Crystals of space group Amm2 that contain copper: Poisson's ratio and mean nearest-neighbour distance

The table lists the Poisson's ratio and mean nearest-neighbour distance of 10 crystals of space group Amm2 that contain copper, calculated with SevenNet-0 in SevenNet.

| crystal | Poisson's ratio | mean nearest-neighbour distance (Å) |
|---|---|---|
| Mg3CdCu4O8 | 0.318 | 2.00 |
| Rb2CuAuO4 | 0.319 | 2.12 |
| K2CuAuO4 | 0.321 | 2.08 |
| CsRbCu2O4 | 0.350 | 2.10 |
| Co9Cu5 | 0.368 | 2.43 |
| LiNi3Cu3Sn | 0.371 | 2.53 |
| CoCu2Mo | 0.388 | 2.55 |
| MnCu4HgGe2Te8 | 0.394 | 2.62 |
| NiCu2Sn | 0.405 | 2.60 |
| Cu2AgSn | 0.415 | 2.74 |

On the whole, the Poisson's ratio is higher where the mean nearest-neighbour distance is larger. Rb2CuAuO4 goes against this tendency. Its mean nearest-neighbour distance is larger than that of K2CuAuO4 (2.12 Å against 2.08 Å), yet its Poisson's ratio, 0.319, is lower than the 0.321 of K2CuAuO4. These results say nothing about whether every crystal listed can actually be made. Some are known only on paper.